**Single layers: mean nearest-neighbour distance and minimum direct gap**

Listed are 11 single layers. For each, mean nearest-neighbour distance and minimum direct gap were calculated with LDA, using CP2K.

| crystal | mean nearest-neighbour distance (Å) | minimum direct gap (eV) |
|---|---|---|
| Bi2Te2S | 2.95 | 1.248 |
| Sc2Bi2Te5Se | 2.84 | 1.034 |
| GaIn5Te6 | 2.71 | 1.716 |
| GaSbSe3 | 2.65 | 1.154 |
| Sn2Se3S | 2.63 | 0.789 |
| GeSnSe4 | 2.57 | 0.373 |
| ZrVPTe2 | 2.57 | 0.322 |
| YBrO | 2.49 | 4.728 |
| CdPbO2 | 2.21 | 2.885 |
| Ti2BrN2Cl | 2.15 | 0.497 |
| Ga3P2N | 1.97 | 1.148 |

Minimum direct gap and mean nearest-neighbour distance show no clear relation in this table. Minimum direct gap is almost equal for GaSbSe3 (1.154 eV) and Ga3P2N (1.148 eV), whereas mean nearest-neighbour distance is 2.65 Å and 1.97 Å respectively. The largest mean nearest-neighbour distance in the table is that of Bi2Te2S (2.95 Å), the smallest that of Ga3P2N (1.97 Å).